Calculated values of the density of states near the Fermi level and elastic constant C12 are given below for 8 crystals that contain tungsten. They were obtained with r2SCAN, using VASP 6.6.1.

```
crystal                   DOS within 0.2 eV of the Fermi level (states/eV per atom)  C12 (GPa)
SrWO3 (cubic perovskite)                                                        0.3        112
TiWSiC3 (P3m1)                                                                  0.4        140
NbW (Fd-3m)                                                                     0.7        172
CaWO3 (cubic perovskite)                                                        0.3        110
WSi2 (I4/mmm)                                                                   0.1        117
TaFe2W (Heusler)                                                                0.8        187
NbWC2 (P4/mmm)                                                                  0.4        297
V2W (cubic Laves)                                                               0.5        178
```

In general, a higher density of states near the Fermi level is accompanied by a higher elastic constant C12, although the relation is not strict. Comparison of NbW with NbWC2 shows a departure from this pattern. The density of states near the Fermi level of NbW is higher (0.7 states/eV per atom compared with 0.4 states/eV per atom), whereas its elastic constant C12 is lower (172 GPa compared with 297 GPa).